We start with a table of 13 crystals of space group R-3m. Its columns show the formation energy and effective hole mass, each calculated with VASP 6.6.1 at the PBEsol level.

| crystal | formation energy (eV/atom) | hole mass (mₑ) |
|---|---|---|
| SrSnF4 | -3.087 | 3.2 |
| MnTl4SnF12 | -2.191 | 2.5 |
| K4BrCl3 | -1.948 | 2.1 |
| KLaS2 | -1.923 | 0.8 |
| MgGeO2 | -1.699 | 0.5 |
| K4BiPCl12 | -1.337 | 2.0 |
| CaSnS2 | -1.284 | 0.3 |
| Cs2Pb2O3 | -1.274 | 0.3 |
| HfZnN2 | -1.041 | 0.6 |
| KInS2 | -0.938 | 0.7 |
| Zr3Ge3N8 | -0.714 | 0.7 |
| LiAuBr2 | -0.706 | 0.7 |
| CdPb3Se2S2 | -0.523 | 0.3 |

In most cases, a crystal whose formation energy is higher has a smaller effective hole mass. Not every pair follows this. The effective hole mass of LiAuBr2 (0.7 mₑ) is larger than that of CaSnS2 (0.3 mₑ), even though LiAuBr2 has a higher formation energy, -0.706 eV/atom against -1.284 eV/atom. If we pick out the 3 crystals that contain tin, their average formation energy is -2.187 eV/atom. For the others, it is -1.210 eV/atom.